Table of minimum direct gap and mean nearest-neighbour distance for films that contain phosphorus

Listed below are 15 films that contain phosphorus. Their minimum direct gap and mean nearest-neighbour distance were calculated in Quantum ESPRESSO with LDA.

```
crystal,crystal structure,film,minimum direct gap (eV),mean nearest-neighbour distance (Å)
Al2Ga3P5(010),Cm,3.8 Å,2.0,2.2672
Al4As3P(10-10),–,"14 Å, P at the surface",1.6,2.3778
Ga3AsP2(100),I-4m2,7.7 Å,1.4,2.3312
B5As2P3(110),–,"8 Å, As at the surface",1.3,1.9169
GaIn2P3(100),Imm2,8.0 Å,1.3,2.3840
GaAlP2(100),P-4m2,9.6 Å,1.2,2.3226
InBP2(11-20),R3m,3.6 Å,1.2,2.0199
Ga3As2P(10-10),–,"10 Å, P at the surface",1.1,2.3538
B2PN(11-20),R3m,5.8 Å,1.1,1.5628
InP(110),zinc blende,12.4 Å,1.0,2.5031
BP(110),–,"8 Å, P at the surface",1.0,1.9049
ZnSiAsP(11-20),R3m,7.7 Å,0.8,2.2389
K3P(0001),P6_3/mmc,14.6 Å,0.5,3.2109
Al3In2As3P2(11-20),R3m,6.1 Å,0.5,2.4239
Al2Ga3As2P3(11-20),R3m,5.8 Å,0.4,2.3514
```

Mean nearest-neighbour distance is largest for K3P(0001) (3.2109 Å) and smallest for B2PN(11-20) (1.5628 Å). Between mean nearest-neighbour distance and minimum direct gap there is no clear trend in these data. Al4As3P(10-10) and Al2Ga3As2P3(11-20) have nearly the same mean nearest-neighbour distance (2.3778 Å, 2.3514 Å) but clearly different minimum direct gap (1.6 eV, 0.4 eV).